This table lists the effective hole mass and band gap of 7 crystals that contain silicon, which I calculated with WC in Quantum ESPRESSO. The geometries were relaxed with PBEsol in a separate step before I ran these calculations. The mean atomic mass is not a result of the calculations. It follows directly from each formula.

| crystal | hole mass (mₑ) | mean atomic mass (u) | band gap (eV) |
|---|---|---|---|
| ZrSiO4 (Cmmm) | 1.7 | 31 | 1.4 |
| ZrHfTiSiO8 (I-4) | 2.3 | 39 | 3.2 |
| SiGe (P-3m1) | 0.2 | 50 | 0.4 |
| Y2SiGeO7 (Cm) | 2.9 | 36 | 4.5 |
| Sr2SiCN4 (C2/m) | 1.2 | 34 | 1.5 |
| TiSiC2 (R3m) | 1.4 | 25 | 1.2 |
| Si4SnC5 (R3m) | 0.6 | 29 | 0.7 |

In this table Y2SiGeO7 reaches the largest effective hole mass, 2.9 mₑ, while SiGe has the smallest effective hole mass, 0.2 mₑ. On the whole, a larger band gap goes with a larger effective hole mass in this table.

Against this tendency, the effective hole mass of Sr2SiCN4 (1.2 mₑ) is smaller than that of ZrSiO4 (1.7 mₑ), although Sr2SiCN4 has a larger band gap (1.5 eV against 1.4 eV). The 3 crystals that contain oxygen have a mean effective hole mass of 2.3 mₑ, the others one of 0.8 mₑ.